The table lists the Debye temperature, shear modulus and density of 11 crystals of space group Cmcm. All values were calculated with PBEsol in the unnamed plane-wave code.

```
crystal,elastic Debye temperature (K),shear modulus (GPa),density (g/cm³)
ThAu,153.87,25,14.2
ZrV2C,583.79,114,6.8
Si,550.66,46,2.2
BaZnO2,365.29,48,6.4
ScZnCu,354.36,44,6.1
WO3,441.34,70,6.9
Al2Ru,541.53,96,6.3
MgSeO4,477.70,42,3.8
ThGa,238.01,44,10.1
ThIr,149.29,24,15.5
Nb3Mo,278.40,41,9.2
```

The density tends to fall as the Debye temperature rises. When the Debye temperature is higher, the density is mostly lower. ZrV2C and ScZnCu break the pattern. The Debye temperature is 583.79 K for ZrV2C and 354.36 K for ScZnCu. The density is 6.8 g/cm³ for ZrV2C and 6.1 g/cm³ for ScZnCu, so that of ZrV2C is higher.